The table lists 8 point defects in crystals that contain titanium with their distance to the site's neighbours, substitution energy and change in volume per atom. Every value comes from my PBE+D3(BJ) calculations in VASP 6.6.1.

| crystal | crystal structure | defect | mean distance to neighbours (Å) | substitution energy (eV) | change in volume (%) |
|---|---|---|---|---|---|
| TiMoTe2S2 | P-6m2 | As-doped, cell of 24 atoms | 2.543 | 0.649 | −1.7 |
| HfTiSe4 | P-3m1 | S-doped, cell of 24 atoms | 2.433 | −0.370 | −0.7 |
| TiSn2Se5S | Cm | Sb-doped, cell of 27 atoms | 2.721 | 0.377 | 0.4 |
| Ti2BrN2Cl | R3m | Te-doped, cell of 24 atoms | 3.051 | 2.878 | 3.2 |
| TiPtSe4 | P-3m1 | As-doped, cell of 24 atoms | 2.569 | 1.228 | −0.9 |
| TiBr3 | P6_3/mcm | Hf-doped, cell of 24 atoms | 2.619 | −0.716 | 2.5 |
| TiMoSe3S | P3m1 | P-doped, cell of 24 atoms | 2.416 | 1.663 | −1.3 |
| TiSn2S6 | C2/m | Bi-doped, cell of 27 atoms | 2.735 | 1.059 | 0.0 |

I get the highest substitution energy for Te-doped Ti2BrN2Cl (2.878 eV) and the lowest substitution energy for Hf-doped TiBr3 (−0.716 eV). As far as I can tell, knowing the substitution energy of a crystal in this set tells you little about its distance to the site's neighbours.

I treated the defects as neutral and took the pure elements as the source and sink of exchanged atoms.